# Table: ionisation energy and minimum direct gap of films with (001) faces

This table collects calculated ionisation energy and minimum direct gap for 14 films with (001) faces. The calculations used LDA and were carried out in SIESTA. The crystal structures were relaxed with PBE before these calculations.

```
crystal	crystal structure	film	ionisation energy (eV)	minimum direct gap (eV)
ScAlO3(001)	Pnma	7.5 Å	6.76	3.6
SrMoO4(001)	I4_1/a	9.1 Å	7.19	3.5
Ga2Ge2O7(001)	C2/c	4.6 Å	7.08	2.6
HfCdO3(001)	C2/m	21.2 Å	6.51	2.4
ZrSO(001)	P2_13	8.6 Å	5.14	2.2
NbNO(001)	P2_1/c	5.1 Å	6.60	1.5
Ag2SO4(001)	Fddd	9.2 Å	6.65	1.4
CdAs(001)	Pbca	8.2 Å	4.74	0.8
Li2InCuP2(001)	–	7 Å, Li at the surface	3.46	0.7
OsS2(001)	Pa-3	5.7 Å	5.18	0.5
Sc2InN3(001)	Immm	19.4 Å	3.74	0.5
Nb3N5(001)	Cmcm	5.2 Å	5.54	0.4
RuP4(001)	P-1	11.7 Å	5.17	0.3
Na2InCuP2(001)	–	7 Å, Na at the surface	2.13	0.2
```

Ranked by minimum direct gap, the crystals largely follow the same ranking in ionisation energy, but the match is not exact. One exception is CdAs(001) compared with Nb3N5(001). Its minimum direct gap of 0.8 eV exceeds the 0.4 eV of Nb3N5(001), while its ionisation energy of 4.74 eV is lower than the 5.54 eV of Nb3N5(001). Likewise, Li2InCuP2(001) has a larger minimum direct gap than RuP4(001) (0.7 eV and 0.3 eV), while its ionisation energy of 3.46 eV is lower than the 5.17 eV found for RuP4(001).